What follows is a table of 9 crystals of space group Amm2 that contain nitrogen with their density of states near the Fermi level and formation energy. None of the values is measured. All were calculated at the PBE level using GPAW 26.7.0.

```
crystal	DOS within 0.2 eV of the Fermi level (states/eV per atom)	formation energy (eV/atom)
TaW2CN2	0.332	-0.497
Ta2VCN2	0.212	-0.828
Al2B2SbN3	0.187	-0.164
Nb2WCN2	0.120	-0.771
TaMo2CN2	0.376	-0.570
W2MoN3	0.537	-0.174
Zr3TiN2	0.517	-1.246
Ta3CN2	0.224	-0.882
Ta2NbCN2	0.239	-0.894
```

We see no systematic link between the formation energy and the density of states near the Fermi level among these crystals. Of all the crystals listed, Al2B2SbN3 has the highest formation energy (-0.164 eV/atom) and Zr3TiN2 the lowest (-1.246 eV/atom).